Calculated volume per atom and density of states at the Fermi level for 10 crystals of three elements are tabulated here. Method: LDA, program: Quantum ESPRESSO 7.5. The mean atomic mass follows directly from the formula and is not a calculated value.

| crystal | structure | volume per atom (Å³) | DOS at the Fermi level (states/eV per atom) | mean atomic mass (u) |
|---|---|---|---|---|
| CuAuSn2 | Imm2 | 19.839 | 0.29 | 124.5 |
| Ag2Au3Pt | P4mm | 16.012 | 0.35 | 167.0 |
| CoAuSn2 | Imm2 | 18.595 | 0.52 | 123.3 |
| ZrNbN2 | P3m1 | 13.633 | 0.80 | 53.0 |
| NiPtSi | half-Heusler | 13.885 | 0.57 | 94.0 |
| TiNbO4 | P-4m2 | 9.680 | 0.90 | 34.1 |
| CoNiSi | half-Heusler | 11.976 | 1.50 | 48.6 |
| NiIrSi | half-Heusler | 13.502 | 0.72 | 93.0 |
| NiPdSi | half-Heusler | 13.726 | 0.55 | 64.4 |
| AgAuSn2 | Imm2 | 21.711 | 0.33 | 135.6 |

Crystals with a higher density of states at the Fermi level mostly have a smaller volume per atom. The comparison between CoAuSn2 and Ag2Au3Pt breaks the pattern. The density of states at the Fermi level is 0.52 states/eV per atom for CoAuSn2 and 0.35 states/eV per atom for Ag2Au3Pt, but the volume per atom of CoAuSn2, 18.595 Å³, is larger than the 16.012 Å³ found for Ag2Au3Pt. The density of states at the Fermi level spans 0.29 states/eV per atom (CuAuSn2) to 1.50 states/eV per atom (CoNiSi).